## Density of states near the Fermi level and maximum atomic spin moment of films with (11-20) faces

Each row of the table is one of 18 films with (11-20) faces, and the columns give the density of states near the Fermi level and maximum atomic spin moment. All values come from calculations with r2SCAN, run in VASP. The calculations use structures that had first been relaxed with PBEsol.

<table>
<tr><th>crystal</th><th>crystal structure</th><th>film</th><th>DOS within 0.2 eV of the Fermi level (states/eV per atom)</th><th>max. spin moment of an atom (μB)</th></tr>
<tr><td>MnCo(11-20)</td><td>WC type</td><td>7.3 Å</td><td>0.95</td><td>3.90</td></tr>
<tr><td>MnSb(11-20)</td><td>NiAs type</td><td>8.0 Å</td><td>0.42</td><td>3.80</td></tr>
<tr><td>TiCrSb2(11-20)</td><td>P-3m1</td><td>8.1 Å</td><td>0.43</td><td>3.72</td></tr>
<tr><td>CaMn2P2(11-20)</td><td>P-3m1</td><td>7.5 Å</td><td>0.63</td><td>3.28</td></tr>
<tr><td>SrMn2P2(11-20)</td><td>P-3m1</td><td>3.8 Å</td><td>0.57</td><td>3.25</td></tr>
<tr><td>FeNi(11-20)</td><td>WC type</td><td>7.4 Å</td><td>0.76</td><td>3.12</td></tr>
<tr><td>Fe2Si(11-20)</td><td>P-3m1</td><td>7.8 Å</td><td>0.73</td><td>2.81</td></tr>
<tr><td>NbCrAlC(11-20)</td><td>P-6m2</td><td>7.4 Å</td><td>0.53</td><td>2.73</td></tr>
<tr><td>CoRh(11-20)</td><td>R-3m</td><td>7.8 Å</td><td>1.04</td><td>2.16</td></tr>
<tr><td>CoNiRu(11-20)</td><td>P3m1</td><td>3.8 Å</td><td>1.15</td><td>2.03</td></tr>
<tr><td>CoRu(11-20)</td><td>R-3m</td><td>9.0 Å</td><td>1.14</td><td>1.90</td></tr>
<tr><td>CrB2(11-20)</td><td>–</td><td>7 Å, Cr at the surface</td><td>0.46</td><td>1.68</td></tr>
<tr><td>Al2Co(11-20)</td><td>CdI2 type</td><td>6.9 Å</td><td>0.59</td><td>1.52</td></tr>
<tr><td>Cs2TiPCl(11-20)</td><td>P-6m2</td><td>8.5 Å</td><td>0.20</td><td>1.39</td></tr>
<tr><td>TaVN2(11-20)</td><td>P-6m2</td><td>5.7 Å</td><td>0.36</td><td>1.21</td></tr>
<tr><td>NiPt(11-20)</td><td>WC type</td><td>6.7 Å</td><td>0.67</td><td>1.00</td></tr>
<tr><td>NiCu(11-20)</td><td>WC type</td><td>4.9 Å</td><td>0.77</td><td>0.76</td></tr>
<tr><td>NiCu3(11-20)</td><td>R-3m</td><td>3.7 Å</td><td>0.48</td><td>0.69</td></tr>
</table>

Of all crystals in the table, CoNiRu(11-20) has the highest density of states near the Fermi level (1.15 states/eV per atom) and Cs2TiPCl(11-20) the lowest (0.20 states/eV per atom). The maximum atomic spin moment does not follow the density of states near the Fermi level in any clear way here. The 5 crystals that contain cobalt have a mean density of states near the Fermi level of 0.97 states/eV per atom, and the others one of 0.54 states/eV per atom. Although FeNi(11-20) and NiCu(11-20) are almost equal in density of states near the Fermi level (0.76 states/eV per atom against 0.77 states/eV per atom), the maximum atomic spin moment of FeNi(11-20) is 3.12 μB and that of NiCu(11-20) is 0.76 μB.